Calculated values of maximum atomic spin moment and maximum gap near the Fermi level across point defects in crystals that contain nitrogen

For 10 point defects in crystals that contain nitrogen, the maximum atomic spin moment and maximum gap near the Fermi level were calculated with RPBE using SIESTA, and the results are collected in the table below. The geometries used here were obtained from an earlier relaxation with PBEsol.

| crystal | crystal structure | defect | max. spin moment of an atom (μB) | max. gap near the Fermi level (eV) |
|---|---|---|---|---|
| Si2GeN4 | I-42d | Ga-doped, cell of 28 atoms | 0.1 | 3.24 |
| Al5GaN6 | P31m | 6.67% Cd | 0.2 | 3.18 |
| Si4GeSnN8 | P1 | Al-doped, cell of 28 atoms | 0.1 | 2.73 |
| Si3N4 | P6_3/m | N vacancy (site 1 of 2), cell of 27 atoms | 0.2 | 2.21 |
| ScAl5N6 | Cm | Si-doped, cell of 36 atoms | 0.4 | 1.89 |
| ZnN2O6 | Pa-3 | Au-doped, cell of 36 atoms | 0.5 | 1.55 |
| Si3Ge3N8 | C2 | Sb-doped, cell of 28 atoms | 0.2 | 1.34 |
| Na2LiN3O6 | Imm2 | N vacancy (2-fold site), cell of 23 atoms | 0.5 | 0.80 |
| GaInN2 | Pmc2_1 | Ga vacancy, cell of 31 atoms | 0.6 | 0.43 |
| Ga5InN6 | R3 | Ni-doped, cell of 24 atoms | 1.7 | 0.21 |

Ga-doped Si2GeN4 tops the table for maximum gap near the Fermi level with 3.24 eV, while Ni-doped Ga5InN6 comes last with 0.21 eV. As a rule, though not in every case, the maximum gap near the Fermi level is smaller where the maximum atomic spin moment is larger. For Si-doped ScAl5N6 and Sb-doped Si3Ge3N8 the pattern is reversed: Si-doped ScAl5N6 has the larger maximum atomic spin moment (0.4 μB vs 0.2 μB) but the larger maximum gap near the Fermi level (1.89 eV vs 1.34 eV). The mean maximum gap near the Fermi level is 2.38 eV among the 4 crystals that contain silicon and 1.34 eV among the rest.